Density and mean nearest-neighbour distance of crystals of space group R3

We take 8 crystals of space group R3 and compare their density and mean nearest-neighbour distance, calculated with PET-OMat-S using UPET. Unlike the other columns, the mean atomic mass is fixed by the formula rather than calculated.

```
crystal         mean atomic mass (u)  density (g/cm³)  mean nearest-neighbour distance (Å)
MnBe3Au3Hg                    109.18            12.38                               2.4595
Ti3Nb3SnSb                     82.85             7.48                               2.7074
Co3RuSi3Ge                     54.34             7.59                               2.3438
Fe3OsC4                        50.73             9.38                               1.9291
ScAlIn2O6                      39.76             5.65                               2.0067
YGa3O6                         39.41             5.88                               1.9862
CdFeCoSb2P6O24                 29.73             3.77                               1.6145
Al2CoNiO6                      26.76             4.91                               1.8890
```

- A higher mean atomic mass usually comes with a larger mean nearest-neighbour distance here, with some exceptions.
- Take MnBe3Au3Hg and Ti3Nb3SnSb: the mean atomic mass is higher for MnBe3Au3Hg (109.18 u against 82.85 u), but the mean nearest-neighbour distance is smaller (2.4595 Å against 2.7074 Å).
- The mean nearest-neighbour distance spans from CdFeCoSb2P6O24, at 1.6145 Å, to Ti3Nb3SnSb, at 2.7074 Å.